Using PBEsol in VASP, we obtained the longitudinal speed of sound, volume per atom, elastic constant C12 and Young's modulus of 11 crystals with the half-Heusler structure. The table shows them.

| crystal | longitudinal speed of sound (km/s) | volume per atom (Å³) | C12 (GPa) | Young's modulus (GPa) |
|---|---|---|---|---|
| TiNiSi | 7.559 | 13.980 | 112 | 252 |
| VFeSb | 5.709 | 15.614 | 113 | 172 |
| HfInAu | 4.048 | 21.652 | 97 | 152 |
| LiTlC | 4.230 | 13.980 | 30 | 139 |
| MnIrSb | 4.420 | 18.272 | 133 | 123 |
| CoRuSi | 5.982 | 13.384 | 192 | 120 |
| InNiSb | 4.206 | 19.748 | 65 | 100 |
| MgCuSn | 4.594 | 19.437 | 47 | 99 |
| LiHgP | 3.893 | 18.569 | 42 | 89 |
| CaAuAs | 3.550 | 22.755 | 56 | 53 |
| YCdPb | 2.735 | 27.873 | 47 | 20 |

- The volume per atom ranges from 13.384 Å³ for CoRuSi to 27.873 Å³ for YCdPb.
- A trend links the two properties. When the longitudinal speed of sound is higher, the volume per atom is usually smaller.
- Compare InNiSb with LiHgP. The longitudinal speed of sound of InNiSb is higher, at 4.206 km/s against 3.893 km/s. But its volume per atom is larger, at 19.748 Å³ against 18.569 Å³.